### Computed volume per atom and density for a set of crystals that contain boron

Using VASP at the RPBE level, we have calculated the volume per atom and density of 7 crystals that contain boron. The results are collected in the table below. The mean atomic mass requires no calculation, as it is fixed by the chemical formula.

| crystal | structure | volume per atom (Å³) | mean atomic mass (u) | density (g/cm³) |
|---|---|---|---|---|
| BaZrB3 | cubic perovskite | 21.01 | 52.2 | 4.12 |
| BBr2 | I4/mmm | 27.26 | 56.9 | 3.46 |
| CaB4 | I4/mmm | 11.43 | 16.7 | 2.42 |
| MgB2 | cubic Laves | 9.16 | 15.3 | 2.77 |
| HfB2 | P6/mmm | 10.10 | 66.7 | 10.97 |
| CeRh3B2 | P6/mmm | 13.69 | 78.4 | 9.51 |
| CaBeBC | P3m1 | 12.55 | 18.0 | 2.38 |

A higher density is, for the most part, accompanied by a higher mean atomic mass. Comparing MgB2 with CaBeBC illustrates a departure from the trend. With a density of 2.77 g/cm³ against 2.38 g/cm³, MgB2 might be expected to follow the pattern, yet its mean atomic mass of 15.3 u is lower than the 18.0 u found for CaBeBC. That CaBeBC is less dense than MgB2 while having heavier atoms follows from the space they occupy: the volume per atom is 12.55 Å³ for CaBeBC and 9.16 Å³ for MgB2. The density is highest for HfB2, at 10.97 g/cm³, and lowest for CaBeBC, at 2.38 g/cm³.